Table entries give the surface energy, minimum direct gap and electron affinity for 17 films that contain oxygen. These values come from PBEsol calculations carried out in SIESTA.

```json
[
  {"crystal": "In2O3(0001)", "crystal structure": "R-3c", "film": "9.8 Å", "surface energy (J/m²)": 1.24, "minimum direct gap (eV)": 1.46, "electron affinity (eV)": 5.595},
  {"crystal": "Al2Ga2SiO8(001)", "crystal structure": "C2/m", "film": "7.5 Å", "surface energy (J/m²)": 1.63, "minimum direct gap (eV)": 1.49, "electron affinity (eV)": 5.153},
  {"crystal": "CdPdO2(110)", "crystal structure": "Pmna", "film": "7.0 Å", "surface energy (J/m²)": 1.18, "minimum direct gap (eV)": 0.54, "electron affinity (eV)": 4.851},
  {"crystal": "BiVO4(110)", "crystal structure": "I4_1/amd", "film": "5.2 Å", "surface energy (J/m²)": 0.53, "minimum direct gap (eV)": 3.10, "electron affinity (eV)": 4.497},
  {"crystal": "TaAlO4(001)", "crystal structure": "P2/c", "film": "4.9 Å", "surface energy (J/m²)": 1.59, "minimum direct gap (eV)": 2.64, "electron affinity (eV)": 4.092},
  {"crystal": "ZrHfO4(100)", "crystal structure": "P2_1", "film": "5.0 Å", "surface energy (J/m²)": 1.76, "minimum direct gap (eV)": 3.41, "electron affinity (eV)": 3.820},
  {"crystal": "YNbO4(001)", "crystal structure": "P2/c", "film": "10.5 Å", "surface energy (J/m²)": 1.11, "minimum direct gap (eV)": 3.50, "electron affinity (eV)": 3.653},
  {"crystal": "MgZn3O4(100)", "crystal structure": "Imm2", "film": "6.9 Å", "surface energy (J/m²)": 1.40, "minimum direct gap (eV)": 1.52, "electron affinity (eV)": 3.630},
  {"crystal": "ZrO2(100)", "crystal structure": "P4_2/mnm", "film": "9.8 Å", "surface energy (J/m²)": 1.27, "minimum direct gap (eV)": 3.84, "electron affinity (eV)": 3.597},
  {"crystal": "ScZnInO4(11-20)", "crystal structure": "R3m", "film": "5.1 Å", "surface energy (J/m²)": 1.31, "minimum direct gap (eV)": 1.78, "electron affinity (eV)": 3.512},
  {"crystal": "Mg2ZnCdO4(110)", "crystal structure": "P4mm", "film": "11.0 Å", "surface energy (J/m²)": 0.78, "minimum direct gap (eV)": 1.86, "electron affinity (eV)": 3.439},
  {"crystal": "Mg3ZnO4(010)", "crystal structure": "C2/m", "film": "4.5 Å", "surface energy (J/m²)": 2.47, "minimum direct gap (eV)": 0.70, "electron affinity (eV)": 3.292},
  {"crystal": "MgZnO2(110)", "crystal structure": "P4/mmm", "film": "12.6 Å", "surface energy (J/m²)": 1.08, "minimum direct gap (eV)": 2.76, "electron affinity (eV)": 2.930},
  {"crystal": "SrMgO2(001)", "crystal structure": "Pnma", "film": "10.8 Å", "surface energy (J/m²)": 1.36, "minimum direct gap (eV)": 3.08, "electron affinity (eV)": 2.292},
  {"crystal": "NaClO4(001)", "crystal structure": "Cmcm", "film": "3.6 Å", "surface energy (J/m²)": 0.16, "minimum direct gap (eV)": 6.20, "electron affinity (eV)": 1.427},
  {"crystal": "Ba2TiO4(001)", "crystal structure": "I4/mmm", "film": "20.2 Å", "surface energy (J/m²)": 0.52, "minimum direct gap (eV)": 1.91, "electron affinity (eV)": 1.051},
  {"crystal": "CsCuO(100)", "crystal structure": "Cmcm", "film": "11.8 Å", "surface energy (J/m²)": 0.29, "minimum direct gap (eV)": 1.06, "electron affinity (eV)": 0.990}
]
```

The minimum direct gap ranges from 0.54 eV for CdPdO2(110) to 6.20 eV for NaClO4(001). The minimum direct gap does not follow the surface energy in any evident way.